Using SIESTA 5.4.2 with vdW-DF-C09, we calculated the maximum atomic spin moment and band gap of 6 crystals of space group R3. The table summarises these values. All structures had first been relaxed with PBEsol, and the calculations were then done on those structures. The mean atomic mass is simply worked out from the formula, so it is not a result of the calculations.

\begin{tabular}{lrrr}
\hline
crystal & max. spin moment of an atom (μB) & band gap (eV) & mean atomic mass (u) \\
\hline
AlFeBi2O6 & 3.92 & 0.7 & 59.7 \\
MgTi2NiO6 & 1.50 & 1.2 & 27.5 \\
FeRuBi2O6 & 3.57 & 0.0 & 67.1 \\
MnBiO3 & 4.05 & 0.3 & 62.4 \\
FeRuSb2O6 & 3.56 & 0.0 & 49.6 \\
ZnCuSn2O6 & 0.60 & 0.0 & 46.2 \\
\hline
\end{tabular}

There is a general tendency for the mean atomic mass to be higher in crystals whose maximum atomic spin moment is larger. Not every pair follows this. Although AlFeBi2O6 has a larger maximum atomic spin moment than FeRuBi2O6 (3.92 μB against 3.57 μB), its mean atomic mass is lower (59.7 u against 67.1 u).

Although FeRuBi2O6 and FeRuSb2O6 share nearly the same maximum atomic spin moment, 3.57 μB and 3.56 μB, they differ clearly in mean atomic mass, which is 67.1 u for FeRuBi2O6 and 49.6 u for FeRuSb2O6. The 3 crystals that contain bismuth have a mean maximum atomic spin moment of 3.85 μB, while the others have a mean of 1.89 μB.